# Crystals that contain fluorine: computed band gaps

We calculated band gaps for 7 crystals that contain fluorine with r2SCAN+rVV10 in VASP 6.6.1, and the results are collected in the table below. All structures used here come from an earlier relaxation with r2SCAN. The average atomic mass needs no calculation of this kind, since the formula fixes it.

| crystal | structure | mean atomic mass (u) | band gap (eV) |
|---|---|---|---|
| Mg2NF | P-3m1 | 20.40 | 0.691 |
| MgZn2CoF8 | P-1 | 30.50 | 1.944 |
| NiF2 | P4_2/mnm | 32.23 | 2.983 |
| ZrPdF6 | R-3 | 38.95 | 0.000 |
| Rb2GeF6 | Fm-3m | 39.73 | 7.156 |
| TlAsF6 | R-3 | 49.16 | 5.339 |
| Cd2NF | P-3m1 | 64.46 | 0.000 |

Knowing the band gap of a crystal here tells you little about its mean atomic mass.